**Elastic constant C33, c-axis Drude plasma energy, shear modulus and basal-plane product of resistivity and mean free path across crystals that contain nickel**

Below are PBEsol values of elastic constant C33, c-axis Drude plasma energy, shear modulus and basal-plane product of resistivity and mean free path for 10 crystals that contain nickel, obtained with VASP 6.6.1.

| crystal | structure | C33 (GPa) | c-axis Drude plasma energy (eV) | shear modulus (GPa) | basal-plane product of resistivity and mean free path (×10⁻¹⁶ Ω m²) |
|---|---|---|---|---|---|
| CaNi2As2 | I4/mmm | 156.0 | 5.8 | 45 | 14.606 |
| In3NiCu | P3m1 | 212.0 | 4.9 | 42 | 13.900 |
| ZrNiGe | P6_3mc | 232.7 | 1.5 | 90 | 43.376 |
| NiCu2Ru | I4/mmm | 246.8 | 3.0 | 65 | 10.473 |
| Mg2Ni3B | R-3m | 285.2 | 5.5 | 82 | 19.589 |
| NiAgRu2 | P4/mmm | 285.8 | 4.9 | 86 | 4.767 |
| Ni4Mo | I4/m | 334.4 | 3.8 | 101 | 11.327 |
| Co2NiIr | P4/mmm | 348.6 | 5.0 | 130 | 4.720 |
| NiRu | P4/mmm | 370.6 | 7.1 | 132 | 4.305 |
| Ta2Al3Ni | R-3m | 371.9 | 3.8 | 126 | 17.015 |

Where the elastic constant C33 is higher, the shear modulus is usually higher too. Compared with ZrNiGe, Mg2Ni3B has a higher elastic constant C33, 285.2 GPa against 232.7 GPa, but a lower shear modulus, 82 GPa against 90 GPa. Extremes of shear modulus: NiRu at 132 GPa and In3NiCu at 42 GPa.